Calculated mean nearest-neighbour distance and formation energy of crystals that contain iron

In the table that follows, 10 crystals that contain iron are listed together with their mean nearest-neighbour distance and formation energy. These values were not measured but calculated, with PET-OMat-S in UPET. No calculation was needed for the mean atomic mass, which was obtained from the formula of each crystal.

<table>
<tr><th>crystal</th><th>structure</th><th>mean atomic mass (u)</th><th>mean nearest-neighbour distance (Å)</th><th>formation energy (eV/atom)</th></tr>
<tr><td>VFeN2</td><td>P-4m2</td><td>34</td><td>1.8707</td><td>−0.55</td></tr>
<tr><td>BaFeAuAs2</td><td>I-4m2</td><td>108</td><td>2.7584</td><td>−0.42</td></tr>
<tr><td>TaFeSb</td><td>half-Heusler</td><td>120</td><td>2.5778</td><td>−0.28</td></tr>
<tr><td>TiV2Fe3</td><td>P-3m1</td><td>53</td><td>2.4838</td><td>−0.22</td></tr>
<tr><td>FePd2</td><td>P-3m1</td><td>90</td><td>2.6341</td><td>−0.07</td></tr>
<tr><td>FeCuP</td><td>P-62m</td><td>50</td><td>2.2875</td><td>−0.06</td></tr>
<tr><td>MnFe2Co4Ni5</td><td>Pmmm</td><td>58</td><td>2.4803</td><td>−0.04</td></tr>
<tr><td>Fe7CoNi5Pd</td><td>P4mm</td><td>61</td><td>2.4970</td><td>−0.03</td></tr>
<tr><td>MnFeSb</td><td>P4/nmm</td><td>78</td><td>2.5594</td><td>0.03</td></tr>
<tr><td>Fe3CoN</td><td>R3m</td><td>48</td><td>1.7683</td><td>0.20</td></tr>
</table>

The largest mean nearest-neighbour distance in the table was that of BaFeAuAs2, 2.7584 Å, and the smallest was that of Fe3CoN, 1.7683 Å. Where the mean nearest-neighbour distance was larger, the mean atomic mass was mostly higher too.

This did not hold for VFeN2 and Fe3CoN. The mean nearest-neighbour distance of VFeN2 was larger (1.8707 Å against 1.7683 Å), while its mean atomic mass was lower (34 u against 48 u). With a mean nearest-neighbour distance of 2.5778 Å for TaFeSb and 2.5594 Å for MnFeSb, the two were almost equal in this respect, yet their mean atomic mass differed clearly, at 120 u against 78 u.